# Table of crystals of space group P3m1 with their minimum direct gaps

The table lists the minimum direct gaps of 12 crystals of space group P3m1, calculated with PBE0 in VASP. A relaxation with PBE precedes these calculations and supplies the structures. Unlike the other columns, the mean atomic mass comes from the formula alone, not from the calculations.

<table>
<tr><th>crystal</th><th>minimum direct gap (eV)</th><th>mean atomic mass (u)</th></tr>
<tr><td>Sc2Al3BN6</td><td>4.4</td><td>22.1</td></tr>
<tr><td>YScInN3</td><td>3.9</td><td>48.5</td></tr>
<tr><td>ScBiO3</td><td>2.9</td><td>60.4</td></tr>
<tr><td>AlIn2As3</td><td>1.4</td><td>80.2</td></tr>
<tr><td>Si5GeC6</td><td>4.9</td><td>23.8</td></tr>
<tr><td>ZnSnAs2</td><td>0.5</td><td>83.5</td></tr>
<tr><td>GaIn2As3</td><td>0.4</td><td>87.4</td></tr>
<tr><td>Zn5SnS6</td><td>2.2</td><td>53.2</td></tr>
<tr><td>Ga2InSb3</td><td>0.4</td><td>103.3</td></tr>
<tr><td>In2PN</td><td>0.6</td><td>68.7</td></tr>
<tr><td>Zn2TeSe</td><td>2.1</td><td>84.3</td></tr>
<tr><td>Si5PbC6</td><td>2.6</td><td>35.0</td></tr>
</table>

On average, the minimum direct gap is 3.7 eV for the 3 crystals that contain scandium and 1.7 eV for the rest. The mean atomic mass and the minimum direct gap tend to move in opposite directions: a higher mean atomic mass usually comes with a smaller minimum direct gap. Zn2TeSe runs against this tendency: its mean atomic mass is higher than that of In2PN (84.3 u against 68.7 u), yet its minimum direct gap is larger (2.1 eV against 0.6 eV).